In this experiment 7 crystals that contain oxygen were calculated with PBE in GPAW 26.7.0, and their band gaps are set out below. The crystal structures had been relaxed beforehand with LDA. Unlike the other quantities, the mean atomic mass requires no calculation beyond the formula.

\begin{tabular}{lrrr}
\hline
crystal & structure & mean atomic mass (u) & band gap (eV) \\
\hline
ZrTiPb2O6 & P4/mmm & 64.95 & 1.6 \\
Sr2TiMnO6 & P4/mmm & 37.40 & 0.0 \\
HfSiGe2O8 & C2/m & 39.99 & 2.5 \\
GaCuO2 & P3m1 & 41.32 & 0.0 \\
Ba2ZrPbO6 & P4/mmm & 66.91 & 1.8 \\
WSiGe2O8 & C2/m & 40.43 & 0.0 \\
Ca2TaAlO6 & I4/m & 38.41 & 4.0 \\
\hline
\end{tabular}

With nearly equal mean atomic mass, 39.99 u for HfSiGe2O8 and 40.43 u for WSiGe2O8, the two crystals differ clearly in band gap: 2.5 eV against 0.0 eV. No clear relation between the mean atomic mass and the band gap appears in this table. These results do not indicate which of the crystals can be prepared. Some of them have so far existed only on paper.